Table of density of states near the Fermi level, work function and maximum atomic spin moment for films with (001) faces

This log entry collects the density of states near the Fermi level, work function and maximum atomic spin moment of 15 films with (001) faces, calculated at the r2SCAN level in the unnamed code. Relaxation of the structures was done separately, with PBE, ahead of these runs.

```
crystal         crystal structure                     film  DOS within 0.2 eV of the Fermi level (states/eV per atom)  work function (eV)  max. spin moment of an atom (μB)
TiAl5Co(001)                    –  13 Å, Ti at the surface                                                        0.5               3.400                              0.36
Fe(001)                       bcc                    4.3 Å                                                        1.0               3.713                              3.20
Mn2Fe5Ni7(001)                  –   9 Å, Mn at the surface                                                        0.8               3.911                              3.99
NbCrP(001)                   Pnma                    3.7 Å                                                        0.7               4.053                              0.49
Mn2AlSb(001)                 P2_1                   14.8 Å                                                        0.6               4.186                              3.74
Fe5Ni7Ru2(001)                  –   9 Å, Ru at the surface                                                        0.9               4.327                              3.07
Mn2SiGe(001)                 P2_1                    4.6 Å                                                        0.5               4.335                              3.22
FeSb2(001)                      –   8 Å, Fe at the surface                                                        0.5               4.391                              2.78
Fe5Ni7Cu2(001)                  –   9 Å, Cu at the surface                                                        0.8               4.447                              3.08
Fe2Ni(001)                 I4/mmm                   22.2 Å                                                        0.7               4.698                              3.06
Ni3Pt(001)                   C2/m                    8.5 Å                                                        1.0               4.936                              0.97
MnCr2Te6(001)                   –   8 Å, Cr at the surface                                                        0.5               5.089                              3.49
VO2(001)                   rutile                    5.7 Å                                                        0.4               5.177                              0.90
Fe2TeO6(001)             P4_2/mnm                   17.9 Å                                                        0.3               5.470                              3.92
TiV3O8(001)                  Immm                    9.8 Å                                                        0.3               5.755                              1.21
```

Plotted against each other, maximum atomic spin moment and density of states near the Fermi level scatter without a clear trend in this set. Averaged over the 4 crystals that contain manganese, the maximum atomic spin moment is 3.61 μB. The remaining crystals average 2.09 μB. With almost equal maximum atomic spin moment, 3.20 μB for Fe(001) and 3.22 μB for Mn2SiGe(001), the two still end up far apart in density of states near the Fermi level, at 1.0 states/eV per atom and 0.5 states/eV per atom.